## A table of distance to the site's neighbours and maximum gap near the Fermi level for point defects in crystals that contain germanium

Here we have 9 point defects in crystals that contain germanium, and for each one the table lists the distance to the site's neighbours and maximum gap near the Fermi level, all calculated with PBEsol in SIESTA.

| crystal | crystal structure | defect | mean distance to neighbours (Å) | max. gap near the Fermi level (eV) |
|---|---|---|---|---|
| SiGe5N8 | Pm | Ga-doped, cell of 28 atoms | 1.8793 | 2.388 |
| Ge3N4 | I-43d | 16.7% In | 2.0539 | 0.995 |
| GeSn3O8 | Pmmm | N-doped, cell of 24 atoms | 2.0809 | 0.268 |
| Si2Ge3Sn | Cm | 25% Al | 2.5086 | 0.351 |
| GeSnSe2S2 | – | 16.7% Ga, sheet | 2.5729 | 0.306 |
| K2Ge2Pb2O7 | P-3 | Ba-doped, cell of 39 atoms | 2.6903 | 2.704 |
| GeSb2Te2S2 | – | 12.5% Sn, sheet | 2.7756 | 0.245 |
| Mg2Ge | antifluorite | P-doped, cell of 24 atoms | 2.7836 | 0.202 |
| Ge2Sn2Te3Se | Cm | 8.33% Br | 3.1344 | 0.250 |

Most of the time, the crystal with the larger maximum gap near the Fermi level is the one with the smaller distance to the site's neighbours. Take Ba-doped K2Ge2Pb2O7 and N-doped GeSn3O8, though. The maximum gap near the Fermi level of Ba-doped K2Ge2Pb2O7 is larger, 2.704 eV to 0.268 eV, but its distance to the site's neighbours, at 2.6903 Å, is larger than the 2.0809 Å of N-doped GeSn3O8. Nothing in the table has a distance to the site's neighbours above that of Ge2Sn2Te3Se with 8.33% Br, 3.1344 Å, or below that of Ga-doped SiGe5N8, 1.8793 Å.